Computed mean nearest-neighbour distance and formation energy for crystals of three elements

The following 11 crystals of three elements are shown with mean nearest-neighbour distance and formation energy. The calculations used PBE and were run in VASP 6.6.1. The mean atomic mass is not a calculated result. It follows from the formula.

```json
[
  {"crystal": "Cu2BC2", "structure": "I4/mmm", "mean atomic mass (u)": 32.38, "mean nearest-neighbour distance (Å)": 1.71, "formation energy (eV/atom)": 0.9066},
  {"crystal": "Cd3SbN", "structure": "Pmmm", "mean atomic mass (u)": 94.60, "mean nearest-neighbour distance (Å)": 2.47, "formation energy (eV/atom)": 0.3574},
  {"crystal": "Nb2VSn", "structure": "Ama2", "mean atomic mass (u)": 88.87, "mean nearest-neighbour distance (Å)": 2.64, "formation energy (eV/atom)": -0.1080},
  {"crystal": "La3C2I", "structure": "P-3m1", "mean atomic mass (u)": 94.61, "mean nearest-neighbour distance (Å)": 2.79, "formation energy (eV/atom)": -0.5305},
  {"crystal": "Zr6Ga2Pt", "structure": "P-62m", "mean atomic mass (u)": 97.99, "mean nearest-neighbour distance (Å)": 2.85, "formation energy (eV/atom)": -0.5596},
  {"crystal": "WSeO6", "structure": "Pmma", "mean atomic mass (u)": 44.85, "mean nearest-neighbour distance (Å)": 1.78, "formation energy (eV/atom)": -1.0318},
  {"crystal": "ScNbSe3", "structure": "R-3", "mean atomic mass (u)": 74.96, "mean nearest-neighbour distance (Å)": 2.66, "formation energy (eV/atom)": -1.1896},
  {"crystal": "MoTeO6", "structure": "Pmm2", "mean atomic mass (u)": 39.94, "mean nearest-neighbour distance (Å)": 1.86, "formation energy (eV/atom)": -1.2989},
  {"crystal": "Mg2SO", "structure": "P4/mmm", "mean atomic mass (u)": 24.17, "mean nearest-neighbour distance (Å)": 2.40, "formation energy (eV/atom)": -1.7240},
  {"crystal": "K2TiCl6", "structure": "Fm-3m", "mean atomic mass (u)": 37.64, "mean nearest-neighbour distance (Å)": 2.62, "formation energy (eV/atom)": -1.8173},
  {"crystal": "Y6WO12", "structure": "R-3", "mean atomic mass (u)": 47.86, "mean nearest-neighbour distance (Å)": 2.11, "formation energy (eV/atom)": -3.3731}
]
```

At 2.85 Å, the mean nearest-neighbour distance of Zr6Ga2Pt is the largest here. The mean nearest-neighbour distance of Cu2BC2, 1.71 Å, is the smallest. The mean atomic mass and the mean nearest-neighbour distance tend to go together. A higher mean atomic mass usually comes with a larger mean nearest-neighbour distance. Not every pair fits. For WSeO6 the mean atomic mass is 44.85 u, for Mg2SO it is 24.17 u, so WSeO6 has the higher mean atomic mass. Its mean nearest-neighbour distance, 1.78 Å, is still smaller than that of Mg2SO, 2.40 Å.